# Crystals of space group Pm-3m that contain oxygen, with calculated lattice parameter a and density

The following 10 crystals of space group Pm-3m that contain oxygen were calculated with AM05 in SIESTA, and the table reports their lattice parameter a and density.

| crystal | a (Å) | density (g/cm³) |
|---|---|---|
| TiO | 4.04 | 4.8 |
| NbO | 4.19 | 7.4 |
| Mg3ZnO4 | 4.25 | 4.4 |
| CaZn3O4 | 4.41 | 5.8 |
| Zn4SO3 | 4.49 | 6.3 |
| SbO | 4.67 | 6.7 |
| Ca3ZnO4 | 4.68 | 4.0 |
| Ca3SnO | 4.79 | 3.8 |
| Ca3PbO | 4.82 | 5.1 |
| Zn4S3O | 4.86 | 5.4 |

In this set of crystals, the density shows no clear dependence on the lattice parameter a. The lattice parameter a is largest for Zn4S3O and smallest for TiO, with values of 4.86 Å and 4.04 Å respectively. The 4 crystals that contain calcium have a mean lattice parameter a of 4.67 Å, compared with 4.42 Å for the others. Although their lattice parameters a are almost equal, at 4.67 Å and 4.68 Å, SbO and Ca3ZnO4 differ markedly in density: 6.7 g/cm³ against 4.0 g/cm³.